# Calculated change in volume per atom, maximum atomic spin moment, distance to the site's neighbours and gap between filled and empty levels for point defects in crystals that contain selenium

The table lists change in volume per atom, maximum atomic spin moment, distance to the site's neighbours and gap between filled and empty levels for 6 point defects in crystals that contain selenium, all calculated with r2SCAN+rVV10 in VASP.

\begin{tabular}{lrrrrrr}
\hline
crystal & crystal structure & defect & change in volume (\%) & max. spin moment of an atom (μB) & mean distance to neighbours (Å) & gap between filled and empty levels (eV) \\
\hline
Ge4Se3S & Pm & 6.25\% Ga & -0.9 & 0.2 & 2.4680 & 0.3 \\
GeBi4Se7 & P-3m1 & Sn-doped, cell of 36 atoms & -0.7 & 0.2 & 2.8888 & 0.1 \\
HfSe2 & CdI2 type & Mo-doped, cell of 27 atoms & -1.7 & 1.9 & 2.6250 & 0.0 \\
ZrSe2 & CdI2 type & Fe-doped, cell of 27 atoms & -1.7 & 2.3 & 2.5108 & 0.2 \\
SiSe2 & Ibam & Fe-doped, cell of 36 atoms & -0.8 & 3.3 & 2.3382 & 0.3 \\
Mo2TeSe2S & P3m1 & 25\% Cl & -0.3 & 0.9 & 2.5929 & 0.0 \\
\hline
\end{tabular}

There is a general tendency for a larger gap between filled and empty levels to come with a smaller distance to the site's neighbours. Not every pair follows the tendency. The gap between filled and empty levels of Sn-doped GeBi4Se7 is larger than that of Mo2TeSe2S with 25% Cl (0.1 eV versus 0.0 eV), while its distance to the site's neighbours of 2.8888 Å is larger than the 2.5929 Å of Mo2TeSe2S with 25% Cl.